**Crystals that contain fluorine and their calculated c-axis thermal expansion coefficient at 300 K, heat capacity at 300 K and minimum optical phonon frequency**

The table below lists the c-axis thermal expansion coefficient at 300 K, heat capacity at 300 K and minimum optical phonon frequency of 8 crystals that contain fluorine, as calculated with PET-OMAD-S in UPET.

| crystal | structure | c-axis thermal expansion coefficient at 300 K (×10⁻⁶/K) | isobaric heat capacity at 300 K (J/(K·mol of atoms)) | min. optical phonon at Γ (cm⁻¹) |
|---|---|---|---|---|
| PbClF | P4/nmm | 28.0 | 25.6 | 45.3 |
| Ag2F | CdI2 type | 9.5 | 24.9 | 81.4 |
| SrClF | P4/nmm | −2.7 | 24.0 | 104.5 |
| AlF3 | R-3c | 2.8 | 19.1 | 86.8 |
| KHF2 | I4/mcm | 44.3 | 18.7 | 85.1 |
| NaHF2 | R-3m | 1.5 | 17.8 | 153.1 |
| BeF2 | P3_121 | 28.6 | 17.1 | 86.6 |
| LiHF2 | R-3m | 12.5 | 17.0 | 159.5 |

The heat capacity at 300 K and the minimum optical phonon frequency tend to move in opposite directions: where the heat capacity at 300 K is higher, the minimum optical phonon frequency is mostly lower. One exception is SrClF. Its heat capacity at 300 K of 24.0 J/(K·mol of atoms) exceeds the 18.7 J/(K·mol of atoms) of KHF2, while its minimum optical phonon frequency, at 104.5 cm⁻¹, is higher than that of KHF2, at 85.1 cm⁻¹.